### Table of density of states near the Fermi level and net spin moment per atom for films that contain vanadium

The table lists the density of states near the Fermi level and net spin moment per atom of 6 films that contain vanadium, calculated with RPBE in GPAW. The structures are relaxed with PBEsol first and then used as they are.

```
crystal                            film  DOS within 0.2 eV of the Fermi level (states/eV per atom)  net moment per atom (μB)
Ta3V2N5(11-20)    7 Å, V at the surface                                                        0.3                     0.335
VO2(100)         11 Å, O at the surface                                                        0.4                     0.331
V5Se2O8(100)    11 Å, Se at the surface                                                        0.5                     0.349
VNi2Si3(111)     12 Å, V at the surface                                                        0.6                     0.245
VPtSi(110)       8 Å, Si at the surface                                                        0.7                     0.313
Zr5Ti3V2(100)     8 Å, V at the surface                                                        1.2                     0.349
```

We see no clear trend linking the density of states near the Fermi level to the net spin moment per atom in these data.